Calculated Debye temperature and bulk modulus of crystals of space group P3m1 that contain nitrogen

The table below lists the Debye temperature and bulk modulus of 9 crystals of space group P3m1 that contain nitrogen, all of which were calculated with MACE-MPA-0 in MACE 0.3.16.

| crystal | elastic Debye temperature (K) | bulk modulus (GPa) |
|---|---|---|
| NbMo3C2N2 | 639.8 | 378.4 |
| TiNbW3N5 | 585.0 | 408.8 |
| TaNb4CN4 | 578.6 | 357.5 |
| NbCrWN3 | 576.2 | 339.7 |
| HfW5CN5 | 503.3 | 404.8 |
| ZrHf2WN4 | 470.3 | 247.1 |
| TaAlN2 | 427.4 | 225.3 |
| TaNb3N4 | 323.2 | 221.9 |
| In6As3P2N | 233.3 | 61.6 |

The Debye temperature of NbMo3C2N2, 639.8 K, is the highest in the set, whereas that of In6As3P2N, 233.3 K, is the lowest. On the whole, the Debye temperature is higher where the bulk modulus is higher, even if not every pair of crystals follows this pattern. One pair that departs from this trend is HfW5CN5 and TaNb4CN4. Although the bulk modulus of HfW5CN5 is higher (404.8 GPa compared with 357.5 GPa), its Debye temperature of 503.3 K is lower than the 578.6 K found for TaNb4CN4. Splitting the table into the 3 crystals that contain carbon and the rest, we obtain mean Debye temperature values of 573.9 K and 435.9 K, respectively.